**Results for crystals that contain strontium: band gaps**

The table lists band gaps for 11 crystals that contain strontium, calculated with MS2 in VASP. All structures were relaxed with PBEsol before these calculations. The formula alone fixes the mean atomic mass, so no calculation enters that column.

```
crystal       structure  mean atomic mass (u)  band gap (eV)
SrAg2As2         P4/nmm                  90.6          0.000
SrIr2       cubic Laves                 157.4          0.000
SrNi2As2         P4/nmm                  71.0          0.000
SrPd2       cubic Laves                 100.2          0.000
SrPt2As2         P4/nmm                 125.5          0.000
Sr2Ca2SiGe       Pmn2_1                  59.4          0.602
Sr2NbGaO6        P4/mmm                  43.4          1.009
BaSrHfPbO6     P4_2/mmc                  70.7          2.037
SrHfTiPbO6         Pmmm                  61.7          2.532
SrSb2O6           P-31m                  47.5          3.339
Sr2ZrHfO6        P4/mmm                  54.1          3.778
```

The mean atomic mass hardly separates SrNi2As2 (71.0 u) from BaSrHfPbO6 (70.7 u), yet the band gap does: 0.000 eV for the first, 2.037 eV for the second. A higher mean atomic mass mostly comes with a smaller band gap.

Exceptions exist, among them BaSrHfPbO6 and Sr2Ca2SiGe. The mean atomic mass of BaSrHfPbO6 is higher (70.7 u versus 59.4 u), while its band gap is larger (2.037 eV versus 0.602 eV). Crystals that contain oxygen (5 in the table) average 2.539 eV in band gap, against 0.100 eV for the others.